# Crystals that contain cobalt: transverse speed of sound and elastic constant C33

The table contains 8 crystals that contain cobalt together with their transverse speed of sound and elastic constant C33, which were calculated with MACE-MPA-0 in MACE 0.3.16.

```
crystal    structure  transverse speed of sound (km/s)  C33 (GPa)
Co2NiAg       P4/mmm                             2.785        227
Ta2Co7Mo4        R3m                             2.790        373
CoNi2Cu          R3m                             3.091        345
Al4CoRh       P4/mmm                             3.780        308
Al2Co      CdI2 type                             3.222        281
CoNiPt          P3m1                             2.726        346
Co2NiCu       I4/mmm                             3.240        269
CoNiRuSi6       P3m1                             2.550        251
```

At the top end, the elastic constant C33 of Ta2Co7Mo4 was 373 GPa. At the bottom end was Co2NiAg, with an elastic constant C33 of 227 GPa. Sorting the crystals by transverse speed of sound did not bring them into any recognisable order of elastic constant C33. With a transverse speed of sound of 2.785 km/s, Co2NiAg was almost level with Ta2Co7Mo4, which had 2.790 km/s. The elastic constant C33 of the two, however, was 227 GPa and 373 GPa, a clear difference.